Each row of the table is one of 11 films with (100) faces, and the columns give the work function, mean nearest-neighbour distance and surface energy. These values were obtained by calculation with PBEsol in GPAW.

| crystal | crystal structure | film | work function (eV) | mean nearest-neighbour distance (Å) | surface energy (J/m²) |
|---|---|---|---|---|---|
| CuSbS2(100) | Pmn2_1 | 5.8 Å | 4.292 | 2.3655 | 0.33 |
| Ga2BSb2As(100) | Imm2 | 5.9 Å | 4.748 | 2.2801 | 0.58 |
| VO2(100) | rutile | 4.5 Å | 5.455 | 1.7913 | 0.83 |
| CoPtSiGe(100) | Pmn2_1 | 3.5 Å | 4.719 | 2.3127 | 1.58 |
| ZrTiSi2Ge2(100) | C2 | 6.6 Å | 4.160 | 2.6030 | 1.74 |
| PtSi(100) | Pnma | 11.2 Å | 4.997 | 2.3957 | 1.74 |
| TiSi(100) | Cmmm | 9.0 Å | 3.930 | 2.6199 | 1.76 |
| Ru2SiGe(100) | P2_1 | 4.8 Å | 4.605 | 2.4198 | 1.97 |
| TaWMoSi6(100) | Fmm2 | 6.8 Å | 4.290 | 2.5557 | 2.44 |
| Fe3Co(100) | Pmma | 7.9 Å | 4.968 | 2.4060 | 2.79 |
| TaVP2(100) | Imm2 | 8.0 Å | 4.779 | 2.3673 | 3.03 |

In this table, mean nearest-neighbour distance and work function tend to pull against each other, with a larger mean nearest-neighbour distance in most cases pairing with a smaller work function. Not every pair follows this rule. PtSi(100) has a larger mean nearest-neighbour distance than Ga2BSb2As(100) (2.3957 Å against 2.2801 Å), yet its work function is larger: 4.997 eV against 4.748 eV.